This record gives calculated change in volume per atom, density of states near the Fermi level and distance to the site's neighbours for 12 point defects in crystals that contain copper. The calculations were run in SIESTA 5.4.2 with PBE.

| crystal | crystal structure | defect | change in volume (%) | DOS within 0.4 eV of the Fermi level (states/eV per atom) | mean distance to neighbours (Å) |
|---|---|---|---|---|---|
| CuAuSn2 | P3m1 | 16.7% In | -0.509 | 0.35 | 2.771 |
| Ni3Cu3Sn2 | P-6m2 | 11.1% Ag | 2.017 | 0.58 | 2.756 |
| Al2NiCu | P4/mmm | 12.5% Pt | 1.663 | 0.25 | 2.581 |
| Be2Cu | cubic Laves | Zn-doped, cell of 24 atoms | 0.159 | 0.17 | 2.537 |
| Cu2NF | P-4m2 | 25% C | -0.787 | 0.32 | 1.898 |
| LaCu2Sn2 | P4/nmm | 12.5% Sb | -0.159 | 0.34 | 2.639 |
| CuOsO3 | R-3c | Au-doped, cell of 40 atoms | 1.445 | 0.70 | 2.159 |
| CuPdP | P-62m | 11.1% S | 0.711 | 0.42 | 2.550 |
| CuAu5Sn6 | P-3m1 | 20% Pd | -2.355 | 0.38 | 2.815 |
| TlCu2Se2 | I4/mmm | 10% S | -0.787 | 0.52 | 2.356 |
| Cu3PtSn4 | P2/m | 16.7% Zn | 1.799 | 0.39 | 2.768 |
| Al4NiCu3 | P4/mmm | 25% In | 7.776 | 0.25 | 2.929 |

Au-doped CuOsO3 came out with the highest density of states near the Fermi level, 0.70 states/eV per atom. At the other end, Zn-doped Be2Cu gave 0.17 states/eV per atom. Sorting the entries by density of states near the Fermi level did not bring any order into the distance to the site's neighbours.